This table covers 6 crystals of space group P-6m2. Their minimum optical phonon frequency and shear modulus were obtained from calculations with MACE-MPA-0 in MACE 0.3.16.

| crystal | min. optical phonon at Γ (cm⁻¹) | shear modulus (GPa) |
|---|---|---|
| W2Mo3N5 | 85 | 203.71 |
| Ta2NbN3 | 104 | 171.37 |
| NiAgRu6 | 72 | 110.87 |
| Sc5InN6 | 104 | 71.52 |
| Lu2ScGaS6 | -95 | 22.64 |
| Al2GaInS6 | -177 | 18.60 |

A mean minimum optical phonon frequency of 98 cm⁻¹ applies to the 3 crystals that contain nitrogen, while the rest average -67 cm⁻¹. A higher shear modulus tends to go with a higher minimum optical phonon frequency, although not in every case. Take W2Mo3N5 and Sc5InN6. The shear modulus of W2Mo3N5 is higher, 203.71 GPa against 71.52 GPa, but its minimum optical phonon frequency, 85 cm⁻¹, is lower than that of Sc5InN6, 104 cm⁻¹. Following common practice, the table gives imaginary phonon frequencies as negative numbers. A structure with such a frequency is not stable in the form shown.